Computed distance to the site's neighbours and change in volume per atom for point defects in crystals that contain vanadium

Below are 10 point defects in crystals that contain vanadium with their distance to the site's neighbours and change in volume per atom, each calculated with SevenNet-0 using SevenNet.

```
crystal   crystal structure                      defect  mean distance to neighbours (Å)  change in volume (%)
Ba3V2O8                R-3m                     3.12% P                           2.0939                 3.232
TiVBe4                F-43m                      25% Zr                           2.7042                 2.440
V3Pt                  Pm-3n                    4.17% Hf                           2.8580                 2.221
V3Ga                  Pm-3n  Cd-doped, cell of 32 atoms                           2.7889                 1.614
NbVIr2O8               Pmmm   N-doped, cell of 24 atoms                           1.9669                -0.046
ZrV2            cubic Laves  Hf-doped, cell of 24 atoms                           3.0707                -0.261
V3Co                  Pm-3n  Mn-doped, cell of 32 atoms                           2.6636                -0.946
V3Ir                  Pm-3n  Co-doped, cell of 32 atoms                           2.6246                -1.026
VAl3                 I4/mmm                      20% Fe                           2.7162                -1.366
VB2                  P6/mmm  Fe-doped, cell of 24 atoms                           2.2293                -1.635
```

In this table, Hf-doped ZrV2 has the largest distance to the site's neighbours, at 3.0707 Å, and N-doped NbVIr2O8 the smallest, at 1.9669 Å. The distance to the site's neighbours and the change in volume per atom do not show any clear connection across these crystals. For TiVBe4 with 25% Zr and Mn-doped V3Co, the distance to the site's neighbours hardly differs (2.7042 Å against 2.6636 Å), whereas the change in volume per atom does (2.440 % against -0.946 %).